What follows are the calculated mean nearest-neighbour distance, elastic constant C33, density and Young's modulus of 16 crystals of space group P3m1. The method was MACE-MPA-0, and the program was MACE.

```json
[
  {"crystal": "NiIr2Ru", "mean nearest-neighbour distance (Å)": 2.5986, "C33 (GPa)": 445.34, "density (g/cm³)": 16.7, "Young's modulus (GPa)": 378.8},
  {"crystal": "Co3Ru2Mo", "mean nearest-neighbour distance (Å)": 2.5397, "C33 (GPa)": 387.51, "density (g/cm³)": 10.2, "Young's modulus (GPa)": 252.8},
  {"crystal": "NbSiN2", "mean nearest-neighbour distance (Å)": 1.8516, "C33 (GPa)": 351.13, "density (g/cm³)": 5.5, "Young's modulus (GPa)": 265.9},
  {"crystal": "AlNiRh", "mean nearest-neighbour distance (Å)": 2.4740, "C33 (GPa)": 328.16, "density (g/cm³)": 8.0, "Young's modulus (GPa)": 185.1},
  {"crystal": "Al3CuPt4", "mean nearest-neighbour distance (Å)": 2.5478, "C33 (GPa)": 317.00, "density (g/cm³)": 12.9, "Young's modulus (GPa)": 133.5},
  {"crystal": "YAlInN3", "mean nearest-neighbour distance (Å)": 2.2425, "C33 (GPa)": 310.73, "density (g/cm³)": 6.2, "Young's modulus (GPa)": 179.6},
  {"crystal": "B3SbAsP", "mean nearest-neighbour distance (Å)": 2.0567, "C33 (GPa)": 281.67, "density (g/cm³)": 4.9, "Young's modulus (GPa)": 166.5},
  {"crystal": "Al5Ga5P2C6", "mean nearest-neighbour distance (Å)": 2.0544, "C33 (GPa)": 250.99, "density (g/cm³)": 4.2, "Young's modulus (GPa)": 133.2},
  {"crystal": "Zn5CuO6", "mean nearest-neighbour distance (Å)": 1.9926, "C33 (GPa)": 187.30, "density (g/cm³)": 5.5, "Young's modulus (GPa)": 92.7},
  {"crystal": "ZnBe3Se2S2", "mean nearest-neighbour distance (Å)": 2.1827, "C33 (GPa)": 176.66, "density (g/cm³)": 3.7, "Young's modulus (GPa)": 108.6},
  {"crystal": "LuInO3", "mean nearest-neighbour distance (Å)": 2.2001, "C33 (GPa)": 170.85, "density (g/cm³)": 8.8, "Young's modulus (GPa)": 82.5},
  {"crystal": "CaZn5CdCo5", "mean nearest-neighbour distance (Å)": 2.5507, "C33 (GPa)": 169.74, "density (g/cm³)": 7.1, "Young's modulus (GPa)": 104.1},
  {"crystal": "Mg3CdO4", "mean nearest-neighbour distance (Å)": 2.0097, "C33 (GPa)": 159.73, "density (g/cm³)": 3.9, "Young's modulus (GPa)": 96.0},
  {"crystal": "In2PN", "mean nearest-neighbour distance (Å)": 2.2813, "C33 (GPa)": 149.55, "density (g/cm³)": 5.5, "Young's modulus (GPa)": 77.4},
  {"crystal": "Cd3Hg3SeS5", "mean nearest-neighbour distance (Å)": 2.5946, "C33 (GPa)": 80.12, "density (g/cm³)": 6.0, "Young's modulus (GPa)": 38.3},
  {"crystal": "Cd3TeSeS", "mean nearest-neighbour distance (Å)": 2.6719, "C33 (GPa)": 69.23, "density (g/cm³)": 5.1, "Young's modulus (GPa)": 36.5}
]
```

- NiIr2Ru has the highest elastic constant C33 in the table. The lowest belongs to Cd3TeSeS.
- Crystals with a higher Young's modulus tend to have a higher elastic constant C33 as well.
- The tendency does not hold for CaZn5CdCo5 and Zn5CuO6. Of the two, CaZn5CdCo5 has the higher Young's modulus, at 104.1 GPa compared with 92.7 GPa. But its elastic constant C33 of 169.74 GPa is lower than the 187.30 GPa of Zn5CuO6.
- Split the table in two. The 3 crystals that contain selenium average 108.67 GPa in elastic constant C33, and the remaining ones average 269.98 GPa.